# Computed lattice parameter c and mean nearest-neighbour distance of crystals of the NiAs type

We calculate the lattice parameter c and mean nearest-neighbour distance of 12 crystals of the NiAs type with r2SCAN+SOC in the unnamed plane-wave code and collect the values in the table below. We obtain the mean atomic mass from the formula, not from the calculations.

```
crystal,c (Å),mean atomic mass (u),mean nearest-neighbour distance (Å)
SrO,6.21,51.81,2.57
ZrN,5.49,52.62,2.29
NbN,5.58,53.46,2.21
BaO,6.62,76.66,2.74
NbCu,4.69,78.23,2.47
CuSn,5.00,91.13,2.60
TaN,5.63,97.48,2.21
AuSi,5.44,112.53,2.62
AuSn,5.57,157.84,2.83
IrPb,5.59,199.71,2.78
AuPb,5.61,202.08,2.89
AuBi,5.56,202.97,2.90
```

Sorting by the mean atomic mass leaves the lattice parameter c without any clear pattern. The lattice parameter c ranges from 4.69 Å for NbCu to 6.62 Å for BaO.